### Work function, surface energy and mean nearest-neighbour distance of films with (001) faces from calculation

Covered here: 10 films with (001) faces, each with its work function, surface energy and mean nearest-neighbour distance as calculated by PBE in VASP.

```
crystal,crystal structure,film,work function (eV),surface energy (J/m²),mean nearest-neighbour distance (Å)
Zr2Ag(001),I4/mmm,6.1 Å,3.719,2.281,2.98
Hf2Cu(001),I4/mmm,11.2 Å,3.943,2.589,2.80
PdTe2(001),Pa-3,10.0 Å,4.550,0.256,2.73
Ti3Te4(001),C2/m,6.2 Å,4.743,0.625,2.64
W2MoSi6(001),C222,19.9 Å,4.241,1.967,2.53
Ni3Cu2Sn2(001),C2/m,14.5 Å,4.220,1.036,2.46
RhSi(001),P2_13,7.1 Å,4.556,1.361,2.44
Ni4W(001),I4/m,3.6 Å,4.959,2.620,2.40
V2Cl(001),C222,11.5 Å,4.535,3.873,2.39
TaC(001),rock salt,4.5 Å,3.290,1.704,2.16
```

In this set, knowing the mean nearest-neighbour distance of a crystal says little about its work function. Among all entries, Ni4W(001) shows the largest work function (4.959 eV) and TaC(001) the smallest (3.290 eV).